Computed minimum optical phonon frequency and lattice parameter a of crystals of space group R-3m

Here are minimum optical phonon frequency and lattice parameter a for 13 crystals of space group R-3m. The calculations used PBE+D3(BJ) and were carried out in GPAW.

\begin{tabular}{lrr}
\hline
crystal & min. optical phonon at Γ (cm⁻¹) & a (Å) \\
\hline
Sb2Te3 & 52.3 & 4.266 \\
Bi2Te2S & 39.2 & 4.242 \\
Sb2Te2Se & 49.4 & 4.181 \\
Ca2P & 158.9 & 4.166 \\
MgI2 & 64.9 & 4.124 \\
Sb2Se3 & 54.6 & 4.020 \\
Sb2S3 & 56.1 & 3.877 \\
GaP & 67.4 & 3.865 \\
As & 165.2 & 3.790 \\
NiBr2 & 104.2 & 3.642 \\
GaS & 70.5 & 3.616 \\
NbSe2 & 147.9 & 3.411 \\
TaS2 & 228.2 & 3.330 \\
\hline
\end{tabular}

The minimum optical phonon frequencies mostly run against the lattice parameters a. A crystal with a larger lattice parameter a usually has a lower minimum optical phonon frequency. Ca2P and GaP run against this tendency. The lattice parameter a of Ca2P is larger, at 4.166 Å against 3.865 Å. Yet its minimum optical phonon frequency is higher, at 158.9 cm⁻¹ against 67.4 cm⁻¹.

The minimum optical phonon frequency ranges from 39.2 cm⁻¹ for Bi2Te2S to 228.2 cm⁻¹ for TaS2. The mean minimum optical phonon frequency is 47.0 cm⁻¹ for the 3 crystals that contain tellurium. For the remaining crystals it is 111.8 cm⁻¹.